Below are 12 films with (001) faces. For each, the net spin moment per atom, work function and density of states near the Fermi level were calculated. The calculations used PBE in VASP. The geometries were not relaxed in these runs. They had been relaxed with PBEsol before.

| crystal | crystal structure | film | net moment per atom (μB) | work function (eV) | DOS within 0.2 eV of the Fermi level (states/eV per atom) |
|---|---|---|---|---|---|
| MgMn2AlGe2(001) | – | 12 Å, Mg at the surface | 0.6 | 3.640 | 0.40 |
| Ni(001) | fcc | 15.6 Å | 0.7 | 4.938 | 1.61 |
| CoPtRh2(001) | – | 8 Å, Pt at the surface | 0.7 | 5.195 | 1.32 |
| MnSi(001) | P2_13 | 6.7 Å | 0.9 | 4.277 | 0.58 |
| FeB(001) | Pnma | 5.9 Å | 0.9 | 4.695 | 0.61 |
| CoRh(001) | – | 8 Å, Co at the surface | 1.3 | 4.769 | 1.42 |
| Co3Rh(001) | – | 14 Å, Rh at the surface | 1.3 | 5.042 | 1.42 |
| Fe7Mo2(001) | – | 13 Å, Mo at the surface | 1.7 | 4.660 | 1.01 |
| FeCo2Pt(001) | – | 9 Å, Fe at the surface | 1.7 | 4.752 | 0.95 |
| Co(001) | fcc | 6.9 Å | 1.7 | 4.583 | 1.20 |
| FeCo2(001) | I4/mmm | 21.3 Å | 1.9 | 4.563 | 1.01 |
| Fe(001) | – | 13 Å, Fe at the surface | 2.4 | 3.914 | 1.16 |

In density of states near the Fermi level, Ni(001) leads the table with 1.61 states/eV per atom. MgMn2AlGe2(001) comes last with 0.40 states/eV per atom. In most pairs of crystals, the one with the higher density of states near the Fermi level also has the larger work function. Check Fe(001) and FeB(001) for yourself. Fe(001) has the higher density of states near the Fermi level (1.16 states/eV per atom, against 0.61 states/eV per atom for FeB(001)), yet its work function (3.914 eV) is smaller than that of FeB(001) (4.695 eV). The mean density of states near the Fermi level is 1.39 states/eV per atom for the 3 crystals that contain rhodium. It is 0.95 states/eV per atom for the remaining ones.